# Crystals of space group Pm-3m: calculated density and lattice parameter a

For 9 crystals of space group Pm-3m, the density and lattice parameter a were calculated with r2SCAN-L using VASP, and the results are collected in the following table. The mean atomic mass listed in the table is obtained from the formula, not from the calculations.

| crystal | density (g/cm³) | a (Å) | mean atomic mass (u) |
|---|---|---|---|
| Hf3TaC4 | 13.1 | 4.59 | 96 |
| Al4TeS3 | 3.5 | 5.37 | 41 |
| ZrV3C4 | 6.0 | 4.32 | 37 |
| Cd8CuPt3 | 9.8 | 6.41 | 129 |
| HfV3C4 | 7.9 | 4.30 | 47 |
| NbV3C4 | 6.3 | 4.26 | 37 |
| Cd8Cu3Pt | 8.4 | 6.32 | 107 |
| Sc3GaO | 4.5 | 4.34 | 44 |
| Ti3AlN | 4.4 | 4.11 | 37 |

The density ranges from 3.5 g/cm³ for Al4TeS3 to 13.1 g/cm³ for Hf3TaC4. In these crystals, a higher density generally goes along with a higher mean atomic mass. Comparing ZrV3C4 with Al4TeS3 shows a departure from the tendency: ZrV3C4 has the higher density (6.0 g/cm³ versus 3.5 g/cm³) but the lower mean atomic mass (37 u versus 41 u). Al4TeS3 is less dense than ZrV3C4 even though its atoms are heavier. The reason is that they take up more room, with a volume per atom of 19.403 Å³ against 10.086 Å³. Since density is the mean atomic mass divided by the volume per atom, the extra room more than offsets the extra mass.